For 14 crystals that contain gallium, the transverse speed of sound and bulk modulus were calculated with SevenNet-0 using SevenNet. The values are given below. The mean atomic mass in the table is not a result of the calculations but follows directly from the formula.

| crystal | structure | transverse speed of sound (km/s) | mean atomic mass (u) | bulk modulus (GPa) |
|---|---|---|---|---|
| Nb2GaInO8 | P2 | 3.04 | 42 | 163.64 |
| AlGaInN3 | P3m1 | 3.70 | 42 | 162.87 |
| Sc6Al3Ga2BN12 | P31m | 3.83 | 28 | 153.02 |
| ScGaIn4N6 | P3m1 | 2.83 | 55 | 123.98 |
| Hf2GaC | P6_3/mmc | 2.15 | 110 | 123.07 |
| YGaN2 | P-4m2 | 2.61 | 47 | 111.11 |
| LiGa2Co | Heusler | 1.65 | 51 | 105.30 |
| Al2GaAg3Se6 | C2 | 1.70 | 77 | 47.85 |
| AlGaTlSb3 | Imm2 | 1.53 | 111 | 43.40 |
| GaIn4Sb3As2 | Cm | 1.60 | 104 | 39.74 |
| GaIn3Sb4 | P-43m | 1.53 | 113 | 36.55 |
| Ga2Se2S | Cm | 1.84 | 66 | 23.70 |
| MgGa2Te4 | I-4 | 1.46 | 96 | 21.85 |
| Sc2GaSbTe5Se | Pm | 1.09 | 100 | 9.34 |

On the whole, bulk modulus increases along with transverse speed of sound: where the transverse speed of sound is higher, the bulk modulus is usually higher too. An exception is found for Ga2Se2S and AlGaTlSb3: Ga2Se2S has the higher transverse speed of sound of the two (1.84 km/s against 1.53 km/s), yet its bulk modulus is lower (23.70 GPa against 43.40 GPa).

The highest bulk modulus in the table is found for Nb2GaInO8 (163.64 GPa), and the lowest bulk modulus for Sc2GaSbTe5Se (9.34 GPa). A mean bulk modulus of 137.75 GPa is obtained for the 4 crystals that contain nitrogen, compared with 61.44 GPa for the others.